### A table of elastic constant C11 and Poisson's ratio for crystals that contain sodium

We calculated the elastic constant C11 and Poisson's ratio of 15 crystals that contain sodium with SevenNet-l3i5+D3(BJ), using SevenNet, and collected the results in the table.

| crystal | structure | C11 (GPa) | Poisson's ratio |
|---|---|---|---|
| Na3SbTe4 | I-43m | 18 | 0.4579 |
| CsNaI2O8 | R-3m | 28 | 0.3043 |
| NaN3 | R-3m | 40 | 0.3957 |
| Na2InH4IO4 | P4/nmm | 41 | 0.3299 |
| Na3AsSe3 | R3c | 47 | 0.3210 |
| Na2InH4O4F | P4/nmm | 51 | 0.3295 |
| Na3LiS4 | P-3m1 | 56 | 0.3280 |
| NaBiSe2 | R-3m | 72 | 0.2880 |
| NaAsSe2 | R-3m | 88 | 0.2855 |
| NaLiNbSbO6 | R3 | 253 | 0.2574 |
| NaSn2BiO6 | P4/mmm | 268 | 0.2971 |
| BaNaHfNbO6 | F-43m | 353 | 0.2651 |
| RbNaTa2O6 | P4/mmm | 421 | 0.2696 |
| KNaTa2O6 | P4/mmm | 434 | 0.2655 |
| NaLiTa2O6 | P4/mmm | 456 | 0.2831 |

The highest Poisson's ratio in the table belongs to Na3SbTe4 (0.4579), the lowest to NaLiNbSbO6 (0.2574). There is a clear tendency in the table. Crystals whose Poisson's ratio is higher usually have an elastic constant C11 that is lower. One pair that goes against it is NaLiTa2O6 (Poisson's ratio 0.2831, elastic constant C11 456 GPa) and NaLiNbSbO6 (Poisson's ratio 0.2574, elastic constant C11 253 GPa). NaLiTa2O6 has the higher Poisson's ratio, yet its elastic constant C11 is higher. Na2InH4O4F and CsNaI2O8 also break the trend. Of the two, Na2InH4O4F has the higher Poisson's ratio, 0.3295 compared with 0.3043, yet its elastic constant C11, 51 GPa, is higher than that of CsNaI2O8, 28 GPa. A similar Poisson's ratio does not mean a similar elastic constant C11. NaBiSe2 and NaLiTa2O6 have a Poisson's ratio of 0.2880 and 0.2831, but an elastic constant C11 of 72 GPa and 456 GPa.